### Results for crystals that contain bismuth: elastic constant C44, Poisson's ratio and elastic constant C11

The table lists the elastic constant C44, Poisson's ratio and elastic constant C11 of 6 crystals that contain bismuth, calculated with r2SCAN+D4 in VASP 6.6.1. The mean atomic mass is not a calculated result but follows from the formula.

```
crystal,C44 (GPa),mean atomic mass (u),Poisson's ratio,C11 (GPa)
BiSbTe2S (R3m),19.8,123.60,0.3071,65.35
BiSe (P-3m1),19.7,143.98,0.2796,79.93
GaBi (zinc blende),29.9,139.35,0.2745,65.57
LaBi (rock salt),19.4,173.94,0.2561,126.25
Bi2Se3 (R-3m),16.8,130.97,0.2454,84.81
Bi2Te3 (R-3m),17.6,160.15,0.2401,68.66
```

The Poisson's ratio and the elastic constant C44 mostly rise together across the table. BiSbTe2S and GaBi run against this tendency: BiSbTe2S has the higher Poisson's ratio (0.3071 against 0.2745), yet its elastic constant C44 is lower, 19.8 GPa against 29.9 GPa.